This table contains calculated lattice parameter a, density and formation energy for 8 crystals of space group Fd-3m that contain carbon. Method: SevenNet-0. Program: SevenNet. Mean atomic masses are taken from the formulas, not from the calculations.

```
crystal  a (Å)  density (g/cm³)  mean atomic mass (u)  formation energy (eV/atom)
Mo2C     8.488            8.858                    68                       -0.17
TiCrC2   8.386            5.580                    31                       -0.44
V2C      8.064            5.772                    38                       -0.46
Nb2C     8.834            7.625                    66                       -0.52
TaNbC2   8.987           10.903                    74                       -0.59
Ti2C     8.634            4.447                    36                       -0.72
Nb2CN    8.987            7.753                    53                       -0.77
Zr2CO    9.331            6.882                    53                       -1.76
```

The table shows a tendency for the formation energy to be lower in crystals whose lattice parameter a is larger. An exception is Mo2C: its lattice parameter a is larger than that of V2C (8.488 Å against 8.064 Å), but its formation energy is higher (-0.17 eV/atom against -0.46 eV/atom).